### Maximum atomic spin moment and density of states near the Fermi level across a set of crystals that contain manganese

The table below lists the maximum atomic spin moment and density of states near the Fermi level of 17 crystals that contain manganese. All values were calculated with PBEsol in FLEUR MaX-R8.1. Before these calculations, the crystal structures were relaxed with r2SCAN, which is another method.

```
crystal       structure  max. spin moment of an atom (μB)  DOS within 0.2 eV of the Fermi level (states/eV per atom)
MnFePt6          P4/mmm                               3.8                                                        0.8
Mn3Si        Cu3Au type                               1.9                                                        1.4
MnPt             P4/mmm                               3.8                                                        0.4
Mn3Ge          P6_3/mmc                               2.9                                                        1.2
MnFe2NiPt2       P4/mmm                               3.7                                                        0.9
MnB            I4_1/amd                               1.8                                                        0.7
MnFe2CoPt2       P4/mmm                               3.8                                                        0.6
Mn3Ga        Cu3Au type                               2.8                                                        1.2
MnBi          NiAs type                               3.7                                                        0.5
Mn2Ni5Pt         P4/mmm                               3.3                                                        1.0
MnFeCo2Ni4         Pmm2                               3.0                                                        1.0
MnAg2Sn         Heusler                               4.0                                                        0.3
MnPtAs         P4_2/mmc                               4.0                                                        0.4
MnPtGe         P4_2/mmc                               3.8                                                        0.5
MnAlFe2         Heusler                               2.6                                                        0.6
ZrMn2       cubic Laves                               1.0                                                        1.1
SrMnAuAs2         I-4m2                               3.7                                                        0.3
```

For the crystals that contain platinum, 7 in total, the mean maximum atomic spin moment is 3.7 μB. For the rest it is 2.7 μB. The density of states near the Fermi level and the maximum atomic spin moment tend to move in opposite directions, so a higher density of states near the Fermi level usually comes with a smaller maximum atomic spin moment. Mn3Ge departs from this tendency: its density of states near the Fermi level is higher than that of MnB (1.2 states/eV per atom against 0.7 states/eV per atom), yet its maximum atomic spin moment is larger (2.9 μB against 1.8 μB).